Progress table: density, minimum direct gap and mean nearest-neighbour distance of crystals of space group P6_3/mmc

I have now computed density, minimum direct gap and mean nearest-neighbour distance for 6 crystals of space group P6_3/mmc with HISS, running the unnamed code, and the results are collected in the following table. The mean atomic mass in the table is not a calculated result. It follows directly from the formula of each crystal.

| crystal | mean atomic mass (u) | density (g/cm³) | minimum direct gap (eV) | mean nearest-neighbour distance (Å) |
|---|---|---|---|---|
| LiNbO2 | 33.0 | 5.848 | 2.7 | 2.1104 |
| LaAgO2 | 69.7 | 5.980 | 4.7 | 2.1368 |
| LiLaO2 | 44.5 | 4.176 | 5.4 | 1.9377 |
| CaCuAs | 59.5 | 4.931 | 1.6 | 2.6536 |
| LaCuO2 | 58.6 | 5.400 | 4.5 | 1.9632 |
| BaO | 76.7 | 5.191 | 4.1 | 2.6094 |

On the whole, a smaller mean nearest-neighbour distance is mostly found in the crystals whose minimum direct gap is larger. The trend does not hold for LaAgO2 and LiNbO2. Although the minimum direct gap of LaAgO2 is larger (4.7 eV compared with 2.7 eV), its mean nearest-neighbour distance of 2.1368 Å is larger than the 2.1104 Å of LiNbO2. The mean nearest-neighbour distance ranges from 1.9377 Å for LiLaO2 to 2.6536 Å for CaCuAs.